# Calculated values of formation energy and Fermi velocity for crystals that contain indium

Using PBEsol in VASP 6.6.1, we calculate the formation energy and Fermi velocity for each of 6 crystals that contain indium. The table shows the values.

```
crystal	formation energy (eV/atom)	mean Fermi velocity (×10⁵ m/s)
InCuAgRh (Pmmm)	-0.124	6.901
In2CuAg (P3m1)	0.146	9.145
LiIn2Ag (F-43m)	-0.142	11.037
InCu2Sn (P4/mmm)	0.169	10.341
InAgSe2 (P3m1)	-0.295	2.900
NbInNi2 (P4/mmm)	-0.162	3.066
```

The formation energy tends to rise with the Fermi velocity: where the Fermi velocity is higher, the formation energy is mostly higher too. The tendency does not hold for LiIn2Ag and In2CuAg. Although LiIn2Ag has the higher Fermi velocity of the two, 11.037 ×10⁵ m/s against 9.145 ×10⁵ m/s, its formation energy of -0.142 eV/atom is lower than the 0.146 eV/atom of In2CuAg. We split the table into the 3 crystals that contain copper and the others. The mean formation energy is 0.064 eV/atom for the first group and -0.200 eV/atom for the second. The formation energy ranges from -0.295 eV/atom for InAgSe2 to 0.169 eV/atom for InCu2Sn.